## Longitudinal speed of sound, elastic constant C33 and formation energy of crystals that contain tungsten

The table lists the longitudinal speed of sound, elastic constant C33 and formation energy of 14 crystals that contain tungsten, calculated with PBEsol in the unnamed plane-wave code. Mean atomic masses are taken from the formulae, not from the calculations.

```
crystal   structure  mean atomic mass (u)  longitudinal speed of sound (km/s)  C33 (GPa)  formation energy (eV/atom)
Nb4WC2N3      P-6m2                 62.15                               8.009     837.77                       -0.91
Nb5W2        I4/mmm                118.89                               5.016     313.93                       -0.03
TiCuW        P4/nmm                 98.42                               5.297     316.08                       -0.14
WMo3         P4/mmm                117.92                               6.093     512.51                       -0.01
Nb5WMo4      P4/mmm                103.22                               5.785     403.67                       -0.11
W3Mo2C5       P-6m2                 80.35                               7.719     954.55                       -0.24
WSiN2          P3m1                 59.98                               6.934     544.91                       -0.71
BaWO4        I4_1/a                 64.19                               3.862      83.37                       -2.70
Pt2WMo5       P-4m2                131.72                               5.465     547.66                       -0.12
Co2AgW       P4/mmm                102.39                               5.012     283.55                        0.43
V2WCN2         P3m1                 54.29                               8.531     909.25                       -0.89
PtWMo2       P4/mmm                142.71                               5.509     391.47                       -0.08
WPbSe4       I4_1/a                117.82                               2.598      35.21                       -0.17
WN         wurtzite                 98.92                               5.443     694.07                       -0.21
```

W3Mo2C5 has the highest elastic constant C33 (954.55 GPa), while WPbSe4 has the lowest elastic constant C33 (35.21 GPa). Where the elastic constant C33 is higher, the longitudinal speed of sound is mostly higher too. Compare WN with WMo3: the elastic constant C33 is 694.07 GPa against 512.51 GPa, so higher for WN, while the longitudinal speed of sound of WN is lower, 5.443 km/s against 6.093 km/s. Splitting the table, the 3 crystals that contain carbon give a mean elastic constant C33 of 900.52 GPa, and the rest give 375.13 GPa.